Below are 11 crystals of space group C2/m with their bulk modulus, Debye temperature and density. All values were calculated with SevenNet-0 in SevenNet.

```
crystal     bulk modulus (GPa)  elastic Debye temperature (K)  density (g/cm³)
SiO2                     222.3                          935.6             3.90
YAl2InN4                 192.1                          556.2             5.78
LuScSi2O7                149.6                          531.7             4.78
Mg5SnO6                  134.8                          482.9             4.28
Sr2ZrPbO6                124.3                          407.9             6.36
MoP2                     174.2                          376.5             5.95
LaYCo4P4                 119.3                          360.9             6.64
ZrTaSi4                  148.2                          356.2             6.71
Cd4SiSnO8                129.4                          346.9             6.35
Ba2LaVO6                 120.1                          281.7             5.96
HfZn3Al2Ga                78.0                          272.1             6.45
```

Of all the crystals here, SiO2 has the highest Debye temperature (935.6 K) and HfZn3Al2Ga the lowest (272.1 K). Broadly, the higher the bulk modulus, the higher the Debye temperature, though the rule is not strict. Take ZrTaSi4 and Sr2ZrPbO6, which do not fit: the bulk modulus of ZrTaSi4 is higher (148.2 GPa, against 124.3 GPa for Sr2ZrPbO6), whilst its Debye temperature is lower (356.2 K, against 407.9 K).